# Volume per atom and Fermi velocity across crystals of three elements

For 6 crystals of three elements we have calculated the volume per atom and Fermi velocity with optB88-vdW, and the runs were done in Quantum ESPRESSO 7.5. The results are tabulated below. Mean atomic masses are worked out from the formulae alone and are not part of the computed results.

```
crystal     structure  mean atomic mass (u)  volume per atom (Å³)  mean Fermi velocity (×10⁵ m/s)
ZnNiCu2        P4/mmm                 62.79                 11.82                            6.28
ZnAlC    half-Heusler                 34.79                 12.50                            6.96
Li2AlPd         F-43m                 36.82                 14.13                            8.37
Li2GaPd         F-43m                 47.51                 14.05                            8.40
Li2InPd         F-43m                 58.78                 16.26                            8.69
AlGaC    half-Heusler                 36.24                 14.16                            9.37
```

Fermi velocity and volume per atom broadly go together here: a higher Fermi velocity usually comes with a larger volume per atom. It does not hold for Li2GaPd against Li2AlPd: Fermi velocity 8.40 ×10⁵ m/s against 8.37 ×10⁵ m/s, but volume per atom 14.05 Å³ against 14.13 Å³, so the volume per atom of Li2GaPd is smaller. The Fermi velocity is highest for AlGaC (9.37 ×10⁵ m/s) and lowest for ZnNiCu2 (6.28 ×10⁵ m/s).